### Computed density, Fermi velocity and mean nearest-neighbour distance of crystals that contain bismuth

For 9 crystals that contain bismuth, PBEsol calculations in VASP yield the density, Fermi velocity and mean nearest-neighbour distance shown in the table.

```
crystal     structure  density (g/cm³)  mean Fermi velocity (×10⁵ m/s)  mean nearest-neighbour distance (Å)
Y2BiSb           R-3m             7.17                           7.340                                3.077
GaBi             R-3m             9.09                          11.749                                3.219
CuAu2Bi       Heusler            14.67                           8.243                                2.904
GaBi           P4/nmm             9.02                           6.139                                2.952
BiP       zinc blende             6.06                           5.631                                2.775
SiPbBi2           R3m             8.02                           5.779                                2.866
BiTe        rock salt             8.55                          12.202                                3.198
Hg2BiI           P3m1             9.08                           6.120                                2.937
DyPtBi   half-Heusler            12.71                           0.511                                2.886
```

CuAu2Bi has the highest density in the table, at 14.67 g/cm³, and BiP the lowest, at 6.06 g/cm³. The density gives no useful indication of the mean nearest-neighbour distance here.